# Crystals of space group P6_3mc: minimum direct gaps

What follows is a table of 10 crystals of space group P6_3mc together with their minimum direct gaps. The values are not measured but calculated, using r2SCAN+D3(BJ) as implemented in GPAW. The crystal structures used here had been relaxed beforehand with PBE+D3(BJ). The mean atomic mass in the table is not a result of the calculations but follows directly from the chemical formula.

```
crystal	minimum direct gap (eV)	mean atomic mass (u)
SiC	3.579	20
Al2SeS	2.720	41
GeC	3.600	42
GaS	2.147	51
Zn2In2S5	0.431	58
SnS2	1.751	61
Ga2SeS	1.630	63
SnSeS	1.207	77
SnSe2	0.819	92
BiTeCl	1.478	124
```

The minimum direct gap broadly moves against the mean atomic mass, so that crystals whose mean atomic mass is higher tend to have a minimum direct gap that is smaller. Compare BiTeCl and Zn2In2S5. Although the mean atomic mass of BiTeCl is higher (124 u against 58 u), its minimum direct gap (1.478 eV) is larger than the 0.431 eV of Zn2In2S5.